### Calculated maximum gap near the Fermi level and defect formation energy of aluminium vacancies

Using VASP 6.6.1 with PBE, I obtained maximum gap near the Fermi level and defect formation energy for 8 aluminium vacancies. These are listed in the table.

```
crystal	crystal structure	defect	max. gap near the Fermi level (eV)	defect formation energy (eV)
Al5AsP4	R3m	Al vacancy (site 3 of 5), cell of 69 atoms	1.1	5.04
AlSb	Cmc2_1	Al vacancy, −1% biaxial strain in the (10-10) plane, cell of 31 atoms	0.7	2.16
Ga3AlN4	P-43m	Al vacancy, cell of 31 atoms	1.4	8.85
Al2SeS	Pmn2_1	Al vacancy (next to 1 Al and 3 S), cell of 31 atoms	1.5	2.88
Al3GaO6	R3	Al vacancy (site 3 of 3), cell of 69 atoms	4.2	11.72
GaAlN2	Cm	Al vacancy (site 1 of 3), cell of 35 atoms	1.9	8.92
Al5AgS8	F-43m	Al vacancy (6-fold site), cell of 27 atoms	1.4	4.98
AlGa2As3	P3m1	Al vacancy, cell of 53 atoms	0.3	3.64
```

I find the highest defect formation energy for the Al vacancy in Al3GaO6 (11.72 eV) and the lowest for the Al vacancy in AlSb (2.16 eV). On the whole, a larger maximum gap near the Fermi level goes with a higher defect formation energy in this table. The Al vacancy in Al2SeS and the Al vacancy in Al5AsP4 are an exception. The Al vacancy in Al2SeS has the larger maximum gap near the Fermi level (1.5 eV against 1.1 eV). Yet its defect formation energy is lower, at 2.88 eV against 5.04 eV. Among the entries, 4 crystals contain gallium. Their mean defect formation energy comes to 8.28 eV, while the remaining crystals give 3.77 eV. All defects are taken as neutral. Their energies refer to atoms exchanged with the pure elements.